**Crystals of two elements and their calculated band gap and effective hole mass**

The table lists the band gap and effective hole mass of 16 crystals of two elements. All values were calculated with r2SCAN+rVV10 in VASP. Before these calculations, the structures were relaxed with another method. That method was r2SCAN+D3(BJ).

<table>
<tr><th>crystal</th><th>band gap (eV)</th><th>hole mass (mₑ)</th></tr>
<tr><td>SiSe2 (Ibam)</td><td>2.020</td><td>1.3</td></tr>
<tr><td>SI (Aea2)</td><td>1.419</td><td>0.6</td></tr>
<tr><td>WS2 (P6_3/mmc)</td><td>1.101</td><td>0.6</td></tr>
<tr><td>GeS2 (Ibam)</td><td>2.211</td><td>1.8</td></tr>
<tr><td>InS (P6_3/mmc)</td><td>1.262</td><td>0.3</td></tr>
<tr><td>HgO (P3_221)</td><td>1.391</td><td>1.6</td></tr>
<tr><td>SiS2 (Ibam)</td><td>3.104</td><td>1.5</td></tr>
<tr><td>MgO (rock salt)</td><td>5.837</td><td>0.9</td></tr>
<tr><td>SiBr4 (P2_1/c)</td><td>4.619</td><td>2.5</td></tr>
<tr><td>BiBr (C2/m)</td><td>0.829</td><td>0.5</td></tr>
<tr><td>BiI (C2/m)</td><td>0.950</td><td>0.5</td></tr>
<tr><td>BiCl (C2/m)</td><td>0.704</td><td>0.3</td></tr>
<tr><td>As2Te3 (Pnma)</td><td>0.315</td><td>0.2</td></tr>
<tr><td>WSe3 (P4/ncc)</td><td>0.582</td><td>1.5</td></tr>
<tr><td>SnF4 (C2/c)</td><td>3.538</td><td>1.7</td></tr>
<tr><td>As2Se3 (Pnma)</td><td>0.870</td><td>0.8</td></tr>
</table>

Crystals with a larger effective hole mass mostly have a larger band gap as well. WSe3 and InS form an exception. WSe3 has the larger effective hole mass of the two, with 1.5 mₑ against 0.3 mₑ. Its band gap, however, is smaller, with 0.582 eV against 1.262 eV. Likewise, GeS2 has a larger effective hole mass than MgO, with 1.8 mₑ against 0.9 mₑ. Despite this, the band gap of GeS2 is smaller than that of MgO, with 2.211 eV against 5.837 eV.